## Calculated maximum atomic spin moment, bulk modulus, longitudinal speed of sound and density for crystals of three elements

Values of maximum atomic spin moment, bulk modulus, longitudinal speed of sound and density for 7 crystals of three elements follow. They were calculated with PBEsol in VASP.

```
crystal                    max. spin moment of an atom (μB)  bulk modulus (GPa)  longitudinal speed of sound (km/s)  density (g/cm³)
LiCrS2 (P-3m1)                                        2.848               68.58                                6.16              3.4
MgCoF4 (Cmmm)                                         2.684              109.29                                6.50              3.9
CsMnSb (P4/nmm)                                       3.771               15.02                                2.40              5.4
BaCrO3 (cubic perovskite)                             1.854              182.26                                6.67              6.7
MnFeCo (I4mm)                                         2.189              153.66                                5.69              8.6
Fe2CoNi (Pmmm)                                        2.475              188.16                                5.72              8.8
Co2CuAg (P-6m2)                                       1.646              171.21                                5.16              9.7
```

Where the maximum atomic spin moment is larger, the bulk modulus is mostly lower. The trend does not hold for Fe2CoNi and Co2CuAg. Fe2CoNi has the larger maximum atomic spin moment, 2.475 μB against 1.646 μB, but its bulk modulus is higher, 188.16 GPa against 171.21 GPa. The bulk modulus ranges from 15.02 GPa for CsMnSb to 188.16 GPa for Fe2CoNi. The mean bulk modulus is 155.58 GPa among the 4 crystals that contain cobalt and 88.62 GPa among the others.